### Crystals with the rock-salt structure: maximum zone-centre phonon frequency without LO shift, elastic constant C12, elastic constant C44 and lattice parameter a

Below are the maximum zone-centre phonon frequency without LO shift, elastic constant C12, elastic constant C44 and lattice parameter a of 11 crystals with the rock-salt structure. All values were calculated at the PET-MAD-S 1.6 level with UPET.

| crystal | max. phonon at Γ, no LO shift (cm⁻¹) | C12 (GPa) | C44 (GPa) | a (Å) |
|---|---|---|---|---|
| InSb | 97.46 | 17 | 16 | 6.08 |
| GeSn | 102.46 | 14 | 14 | 5.76 |
| GaSb | 104.56 | 15 | 10 | 5.74 |
| GaAs | 114.49 | 40 | 23 | 5.32 |
| GaP | 131.81 | 55 | 50 | 5.11 |
| LaN | 150.85 | 78 | 70 | 5.23 |
| ZrGe | 246.17 | 39 | 10 | 5.46 |
| GaN | 266.83 | 198 | 219 | 4.22 |
| TiGe | 303.45 | 21 | 16 | 5.15 |
| LuN | 321.62 | 61 | 147 | 4.71 |
| VN | 351.73 | 151 | 71 | 4.11 |

Along GaN 219 GPa, GaP 50 GPa, GaAs 23 GPa, GaSb 10 GPa, where a single element moves down its group, each step gives a smaller elastic constant C44. The elastic constant C44 and the elastic constant C12 broadly rise together. Crystals with a higher elastic constant C44 mostly also have a higher elastic constant C12. An exception is InSb: its elastic constant C44 (16 GPa) is higher than that of ZrGe (10 GPa), yet its elastic constant C12 (17 GPa) is lower than that of ZrGe (39 GPa). Of the crystals listed, 4 contain nitrogen. Their mean elastic constant C44 is 127 GPa, while the others have a mean of 20 GPa.